Calculated band gaps of crystals of space group I4_1/amd

This entry covers 12 crystals of space group I4_1/amd. Their band gaps were calculated with LDA, using CP2K 2026.2. Structures were relaxed beforehand with r2SCAN. The mean atomic mass is not a calculated result. It follows from the formula. LDA tends to give band gaps below the measured values.

| crystal | mean atomic mass (u) | band gap (eV) |
|---|---|---|
| ZnCdO2 | 52.4 | 0.00 |
| ZrO2 | 41.1 | 3.74 |
| LaVO4 | 42.3 | 2.90 |
| BSbO4 | 32.8 | 1.51 |
| MoB | 53.4 | 0.00 |
| Fe2PO5 | 27.8 | 0.00 |
| CaZnO2 | 34.4 | 2.36 |
| MgCr2O4 | 27.5 | 1.21 |
| MgZnO2 | 30.4 | 1.77 |
| CrB | 31.4 | 0.00 |
| TiO2 | 26.6 | 1.95 |
| TiAl2 | 33.9 | 0.00 |

The 9 crystals that contain oxygen have a mean band gap of 1.72 eV. The others have a mean of 0.00 eV. The band gap and the mean atomic mass show no clear relation in this table.